Point defects in crystals that contain copper: outward shift of the neighbours and defect formation energy

Ran 18 point defects in crystals that contain copper in the unnamed plane-wave code with r2SCAN. The table lists the resulting outward shift of the neighbours and defect formation energy.

| crystal | crystal structure | defect | mean outward shift of neighbours (Å) | defect formation energy (eV) |
|---|---|---|---|---|
| In5CuSe8 | F-43m | In vacancy (4-fold site), cell of 27 atoms | -0.11 | 3.426 |
| LuCu5 | F-43m | Cu-on-Lu antisite, cell of 24 atoms | -0.08 | 2.643 |
| CuP2 | P2_1/c | P vacancy (4-fold site), cell of 23 atoms | 0.03 | 2.553 |
| InCu3O2 | R-3m | O vacancy, cell of 23 atoms | -0.10 | 2.421 |
| Cu2HgSnSe4 | I-42m | Se-on-Sn antisite, cell of 32 atoms | 0.04 | 2.390 |
| Y3ScCu4 | Im-3m | Y-on-Cu antisite, cell of 32 atoms | 0.19 | 2.218 |
| Al2Cu | antifluorite | Cu vacancy, cell of 47 atoms | -0.03 | 1.689 |
| Cu6SnO8 | Fm-3m | Cu vacancy, cell of 29 atoms | 0.19 | 1.607 |
| Ga4InCu3O8 | Pmm2 | Cu vacancy (site 1 of 3), cell of 31 atoms | 0.08 | 1.180 |
| Cu | fcc | Cu vacancy, cell of 26 atoms | -0.02 | 1.052 |
| In4CuAg | I422 | In vacancy, cell of 23 atoms | -0.05 | 0.578 |
| CuAu5Sn6 | P-3m1 | Au vacancy (site 3 of 3), cell of 35 atoms | -0.12 | 0.482 |
| SrCuSb | P6_3/mmc | Cu vacancy, cell of 23 atoms | 0.00 | 0.237 |
| Al4CuPt3 | R3 | Cu vacancy, cell of 31 atoms | -0.06 | 0.165 |
| CoCuSn2 | P-3m1 | Co vacancy, cell of 35 atoms | 0.00 | 0.063 |
| TaAlCu2 | P4/mmm | Al-on-Cu antisite, cell of 32 atoms | 0.02 | -0.017 |
| Cu2O | Pn-3m | Cu vacancy, cell of 23 atoms | -0.11 | -0.072 |
| Al7Cu | P2/m | Cu-on-Al antisite (site 5 of 5), cell of 32 atoms | -0.03 | -0.252 |

In this table, outward shift of the neighbours does not track defect formation energy in any visible way.

The defect energies use the pure elements as the source and sink of atoms. All defects are neutral.